# Computed mean nearest-neighbour distance and density in crystals of space group Pm-3m

Below are 16 crystals of space group Pm-3m. Their mean nearest-neighbour distance and density come from PBE+D3(BJ) calculations run in CP2K. The mean atomic mass is read off the formula, so it does not depend on the calculations.

| crystal | mean atomic mass (u) | mean nearest-neighbour distance (Å) | density (g/cm³) |
|---|---|---|---|
| LaB6 | 29 | 1.85 | 4.81 |
| Mg3ZnO4 | 25 | 2.13 | 4.35 |
| Na3LiCl4 | 27 | 2.74 | 2.21 |
| NaAg3Cl4 | 61 | 2.77 | 4.76 |
| Sr3SnO | 80 | 2.77 | 4.90 |
| La3AlC | 91 | 2.80 | 5.46 |
| CsK3F4 | 41 | 2.80 | 3.07 |
| K3TeF | 53 | 2.83 | 3.06 |
| K8SeO3 | 37 | 2.87 | 2.41 |
| Ba3AsN | 100 | 2.95 | 5.13 |
| Sn | 119 | 3.07 | 6.80 |
| Sb | 122 | 3.08 | 6.90 |
| Sr3BiP | 101 | 3.10 | 4.44 |
| Sr3BiAs | 109 | 3.16 | 4.58 |
| Te | 128 | 3.17 | 6.66 |
| La4BiSb3 | 141 | 3.25 | 6.83 |

On the whole, the mean atomic mass rises with the mean nearest-neighbour distance: where the mean nearest-neighbour distance is larger, the mean atomic mass tends to be higher too. K8SeO3 and Sr3SnO go the other way. Although the mean nearest-neighbour distance of K8SeO3 is larger (2.87 Å versus 2.77 Å), its mean atomic mass of 37 u is lower than the 80 u found for Sr3SnO. The mean nearest-neighbour distance ranges from 1.85 Å for LaB6 up to 3.25 Å for La4BiSb3.